Formation energy and volume per atom for a set of crystals of space group Pm

The table below lists the formation energy and volume per atom of 11 crystals of space group Pm, calculated with PBEsol in VASP 6.6.1. Unlike the other columns, the mean atomic mass is taken from the formula rather than from the calculations.

```
crystal       formation energy (eV/atom)  mean atomic mass (u)  volume per atom (Å³)
Co2PtIrSi4                       -0.7009                 77.19                12.985
NiPtSiGe                         -0.5550                 88.62                14.005
MgSc2Al2CdO8                     -2.9237                 29.18                11.297
CoNi7Si4Ge4                      -0.4783                 54.54                12.416
Mo2Sn2N5F5                       -0.9465                 42.45                14.767
Ti3Si3N8                         -1.2650                 24.28                11.812
HfTi7Si8                         -0.8488                 46.14                14.811
Zn3CdSe4                         -0.6225                 78.05                23.825
NaLiH2S2                         -0.7308                 16.01                16.573
AlGa5P6                          -0.4319                 46.79                20.162
InAg7AuPb                         0.0815                127.41                18.616
```

A higher formation energy mostly goes together with a higher mean atomic mass in this table. A counterexample is given by AlGa5P6 and Zn3CdSe4. Although AlGa5P6 has the higher formation energy (-0.4319 eV/atom against -0.6225 eV/atom), a lower mean atomic mass is obtained for it (46.79 u against 78.05 u). The same is seen when NaLiH2S2 is compared with MgSc2Al2CdO8. Although the formation energy of NaLiH2S2 is higher (-0.7308 eV/atom vs. -2.9237 eV/atom), the mean atomic mass of NaLiH2S2 is lower, at 16.01 u compared with 29.18 u for MgSc2Al2CdO8. The highest formation energy in the table is found for InAg7AuPb (0.0815 eV/atom), and the lowest formation energy for MgSc2Al2CdO8 (-2.9237 eV/atom).

It cannot be concluded from such calculations that every one of these crystals can be synthesised. Some are known only as hypothetical structures.